**Crystals of space group P-43m and their calculated density, band gap and lattice parameter a**

The table below gives the density, band gap and lattice parameter a of 9 crystals of space group P-43m. I calculated all values with PBEsol+D3(BJ) in SIESTA 5.4.2.

```json
[
  {"crystal": "Si3SnC4", "density (g/cm³)": 4.52, "band gap (eV)": 1.7, "a (Å)": 4.5166},
  {"crystal": "Mg3ZnO4", "density (g/cm³)": 3.54, "band gap (eV)": 2.7, "a (Å)": 4.5632},
  {"crystal": "SiSn3C4", "density (g/cm³)": 6.26, "band gap (eV)": 1.7, "a (Å)": 4.8578},
  {"crystal": "Ag4SO", "density (g/cm³)": 6.53, "band gap (eV)": 0.9, "a (Å)": 4.9584},
  {"crystal": "AlGa3P4", "density (g/cm³)": 3.74, "band gap (eV)": 1.5, "a (Å)": 5.4264},
  {"crystal": "Al3GaP4", "density (g/cm³)": 2.83, "band gap (eV)": 1.5, "a (Å)": 5.4394},
  {"crystal": "GaAl3As4", "density (g/cm³)": 4.13, "band gap (eV)": 1.2, "a (Å)": 5.6578},
  {"crystal": "Zn3CdTe4", "density (g/cm³)": 5.84, "band gap (eV)": 1.2, "a (Å)": 6.1510},
  {"crystal": "ZnCd3Te4", "density (g/cm³)": 5.96, "band gap (eV)": 1.0, "a (Å)": 6.3354}
]
```

Among these crystals, the lattice parameter a reaches its maximum of 6.3354 Å for ZnCd3Te4 and its minimum of 4.5166 Å for Si3SnC4. A larger band gap usually goes with a smaller lattice parameter a in this table. The tendency does not hold for GaAl3As4 and Ag4SO. The band gap is 1.2 eV for GaAl3As4 and 0.9 eV for Ag4SO, so it is larger for GaAl3As4, whereas the lattice parameter a of GaAl3As4 (5.6578 Å) is larger than that of Ag4SO (4.9584 Å).